# Table: mean nearest-neighbour distance and elastic constant C44 of crystals of space group R3m

Here are mean nearest-neighbour distance and elastic constant C44 for 14 crystals of space group R3m. None of these are measured. They were calculated with PET-OMat-S in UPET 0.3.1. Mean atomic mass comes from the formula alone. No calculation is needed.

| crystal | mean nearest-neighbour distance (Å) | C44 (GPa) | mean atomic mass (u) |
|---|---|---|---|
| CdSnTeSe | 2.95 | 2.6 | 109.4 |
| AlHgSbSe | 2.57 | 19.5 | 107.1 |
| Cu4Ag3Pt | 2.63 | 28.0 | 96.6 |
| Mg2BeCd2Te5 | 2.72 | 12.4 | 92.0 |
| SrZrPI | 2.84 | 21.7 | 84.2 |
| BaNiCu2 | 2.60 | 10.0 | 80.8 |
| Nb3VWC5 | 2.19 | 190.4 | 57.4 |
| MnFe2Co | 2.44 | 94.2 | 56.4 |
| AlGa2In2P5 | 2.42 | 34.4 | 55.1 |
| Al4CoAs4Se | 2.45 | 25.6 | 54.6 |
| GeSn2N4 | 2.04 | 91.5 | 52.3 |
| Al4AsP2N | 2.22 | 38.4 | 32.4 |
| Si13Ge | 2.37 | 52.7 | 31.3 |
| Si4SnC5 | 1.91 | 132.2 | 29.1 |

Crystals with a larger mean nearest-neighbour distance mostly have a lower elastic constant C44. Compare SrZrPI with BaNiCu2. SrZrPI has the larger mean nearest-neighbour distance: 2.84 Å against 2.60 Å. Its elastic constant C44 is higher, though: 21.7 GPa against 10.0 GPa.

Nb3VWC5 and Al4AsP2N have nearly the same mean nearest-neighbour distance: 2.19 Å and 2.22 Å. Their elastic constant C44 differs clearly: 190.4 GPa against 38.4 GPa. The elastic constant C44 ranges from 2.6 GPa for CdSnTeSe to 190.4 GPa for Nb3VWC5. Calculations of this kind leave one question open: can all these crystals be made? Some exist only on paper.